## Results for crystals with the rock-salt structure: longitudinal speed of sound, bulk modulus, Debye temperature and density

Below are 14 crystals with the rock-salt structure. Their longitudinal speed of sound, bulk modulus, Debye temperature and density come from PW91 calculations run in SIESTA.

| crystal | longitudinal speed of sound (km/s) | bulk modulus (GPa) | elastic Debye temperature (K) | density (g/cm³) |
|---|---|---|---|---|
| KF | 4.69 | 29.77 | 331.28 | 2.4 |
| RbF | 3.82 | 30.91 | 250.84 | 3.7 |
| MgSe | 5.42 | 61.19 | 388.26 | 4.0 |
| MgTe | 4.30 | 45.11 | 281.69 | 4.7 |
| LaP | 5.11 | 71.85 | 324.99 | 5.1 |
| SnSe | 3.91 | 49.42 | 242.74 | 5.8 |
| SnO | 4.65 | 98.37 | 291.56 | 6.6 |
| LaN | 5.69 | 122.60 | 404.83 | 6.7 |
| CdSe | 3.92 | 63.11 | 244.76 | 6.7 |
| ZrN | 7.98 | 252.73 | 663.31 | 7.2 |
| LaO | 5.36 | 124.75 | 384.04 | 7.4 |
| NbC | 8.68 | 301.00 | 764.66 | 7.7 |
| PbSe | 3.26 | 46.90 | 196.90 | 7.8 |
| HfC | 6.24 | 243.32 | 540.53 | 12.6 |

- On the whole, the density rises with the bulk modulus: where the bulk modulus is higher, the density tends to be higher too.
- This does not hold for SnO against PbSe. With 98.37 GPa its bulk modulus is higher than the 46.90 GPa of PbSe, but its density is lower: 6.6 g/cm³ compared with 7.8 g/cm³.
- Of the crystals in the table, HfC has the highest density, 12.6 g/cm³, and KF the lowest, 2.4 g/cm³.